Change in volume per atom and distance to the site's neighbours of point defects in crystals that contain phosphorus

The table below lists the change in volume per atom and distance to the site's neighbours of 12 point defects in crystals that contain phosphorus, all calculated with r2SCAN in the unnamed code.

| crystal | crystal structure | defect | change in volume (%) | mean distance to neighbours (Å) |
|---|---|---|---|---|
| Cu3PSe4 | Pmn2_1 | 16.7% Hg | 5.881 | 2.713 |
| ZnSnP2 | I-42d | 25% In | 4.514 | 2.553 |
| MoP | WC type | Sr-doped, cell of 36 atoms | 3.553 | 2.659 |
| Nb3AsP2 | C2 | Te-doped, cell of 36 atoms | 1.799 | 2.689 |
| YP | rock salt | La-doped, cell of 32 atoms | 1.399 | 2.915 |
| Th3YP8 | Pm | Se-doped, cell of 24 atoms | 1.137 | 3.040 |
| Nb6AsP5 | C2 | Ti-doped, cell of 60 atoms | -0.125 | 2.530 |
| In3AsP2 | Imm2 | 20% Si | -0.183 | 2.566 |
| In2SbP | R3m | 12.5% Cd | -1.084 | 2.696 |
| AlInP2 | R3m | Zn-doped, cell of 52 atoms | -1.093 | 2.365 |
| Ba3P | P6_3/mcm | Sr-doped, cell of 24 atoms | -1.276 | 3.037 |
| InHgPSe | R3m | 14.3% Ga | -1.845 | 2.412 |

The change in volume per atom ranges from -1.845 % for InHgPSe with 14.3% Ga to 5.881 % for Cu3PSe4 with 16.7% Hg. There is no evident connection here between the distance to the site's neighbours and the change in volume per atom. If we separate the 4 crystals that contain indium from the rest, their mean change in volume per atom is -1.051 %, against 2.110 % for the others. With distances to the site's neighbours of 2.553 Å and 2.566 Å, ZnSnP2 with 25% In and In3AsP2 with 20% Si are almost alike in this respect, but their changes in volume per atom, 4.514 % and -0.183 %, are clearly apart.